Calculated elastic constant C13 and Young's modulus for crystals of space group R3m

This brief collects calculated values of elastic constant C13 and Young's modulus for 11 crystals of space group R3m. All calculations were done with PET-OMAD-S in UPET.

| crystal | C13 (GPa) | Young's modulus (GPa) |
|---|---|---|
| CdHgTeSe | 31.1 | 33.12 |
| Cd4Hg4Te3Se4S | 33.2 | 34.27 |
| Mg2TeS | 27.2 | 36.06 |
| ZnSiSb2 | 30.0 | 50.71 |
| MgZn4S5 | 42.2 | 75.25 |
| Ga7SbAs6 | 29.4 | 89.18 |
| Si3Ge | 42.0 | 120.53 |
| Al2CS | 38.1 | 152.52 |
| ScNbCS | 106.3 | 240.16 |
| TaVWC2 | 195.3 | 325.62 |
| Si3SnC4 | 66.8 | 327.48 |

The elastic constant C13 ranges from 27.2 GPa for Mg2TeS to 195.3 GPa for TaVWC2. Crystals with a higher elastic constant C13 tend to have a higher Young's modulus as well.

The trend does not hold for Cd4Hg4Te3Se4S and Ga7SbAs6. Although Cd4Hg4Te3Se4S has a higher elastic constant C13 (33.2 GPa versus 29.4 GPa), its Young's modulus is lower, at 34.27 GPa compared with 89.18 GPa. A further case is CdHgTeSe compared with Mg2TeS. Although CdHgTeSe has the higher elastic constant C13 (31.1 GPa versus 27.2 GPa), its Young's modulus is lower, at 33.12 GPa versus 36.06 GPa. The mean elastic constant C13 is 101.6 GPa among the 4 crystals that contain carbon and 33.6 GPa among those that do not.